The table lists the calculated volume per atom, density, formation energy and lattice parameter c of 17 crystals of the WC type. All values were obtained with MACE-MPA-0 in MACE.

| crystal | volume per atom (Å³) | density (g/cm³) | formation energy (eV/atom) | c (Å) |
|---|---|---|---|---|
| MgAl | 19.7 | 2.2 | 0.037 | 4.85 |
| VAl | 14.6 | 4.4 | -0.133 | 4.42 |
| MgCo | 14.4 | 4.8 | 0.287 | 4.30 |
| TiV | 15.5 | 5.3 | 0.196 | 4.53 |
| CrP | 12.1 | 5.7 | -0.448 | 2.89 |
| AlNi | 12.4 | 5.7 | -0.448 | 3.80 |
| TiCu | 14.5 | 6.4 | 0.108 | 4.60 |
| NbS | 15.5 | 6.7 | -0.996 | 3.30 |
| CrN | 8.0 | 6.9 | -0.455 | 2.58 |
| LuY | 30.6 | 7.2 | 0.008 | 5.59 |
| HfAl | 19.4 | 8.8 | -0.218 | 4.71 |
| MoN | 9.9 | 9.2 | -0.390 | 2.86 |
| HfV | 18.0 | 10.6 | 0.344 | 4.54 |
| HfCu | 17.9 | 11.2 | 0.157 | 4.33 |
| TaP | 15.4 | 11.4 | -0.853 | 3.32 |
| HfN | 11.9 | 13.4 | -1.401 | 2.87 |
| WN | 9.8 | 16.7 | -0.259 | 2.87 |

The lattice parameter c ranges from 2.58 Å for CrN to 5.59 Å for LuY. The lattice parameter c and the volume per atom tend to rise together: where the lattice parameter c is larger, the volume per atom is mostly larger as well. The tendency does not hold for TiCu compared with HfCu. Although the lattice parameter c of TiCu is larger, at 4.60 Å against 4.33 Å, its volume per atom of 14.5 Å³ is smaller than the 17.9 Å³ of HfCu.